This table holds calculated values for 10 crystals of space group P6_3/mmc. It gives their longitudinal speed of sound, Poisson's ratio, elastic constant C44 and elastic constant C33. PET-OMat-S in UPET was used.

| crystal | longitudinal speed of sound (km/s) | Poisson's ratio | C44 (GPa) | C33 (GPa) |
|---|---|---|---|---|
| Na3Bi | 2.850 | 0.2571 | 6 | 37.8 |
| Na3Sb | 3.506 | 0.2452 | 7 | 42.5 |
| Nb2PbC | 4.738 | 0.2696 | 71 | 192.9 |
| Hf4VN3 | 4.810 | 0.2978 | 77 | 283.1 |
| LuIn3C3 | 4.908 | 0.2391 | 61 | 157.4 |
| Zr2RuC | 5.545 | 0.3354 | 38 | 329.2 |
| TiAs | 5.979 | 0.2561 | 112 | 192.2 |
| Nb2CrCo3 | 6.102 | 0.2925 | 81 | 357.2 |
| Al3Rh | 6.373 | 0.3257 | 42 | 262.7 |
| GaInO3 | 6.391 | 0.3088 | 87 | 249.0 |

Crystals with a higher elastic constant C33 mostly have a higher Poisson's ratio. One exception is Nb2CrCo3. It has a higher elastic constant C33 than Al3Rh (357.2 GPa against 262.7 GPa), but a lower Poisson's ratio (0.2925 against 0.3257). The largest value of the Poisson's ratio is 0.3354, for Zr2RuC. The smallest is 0.2391, for LuIn3C3.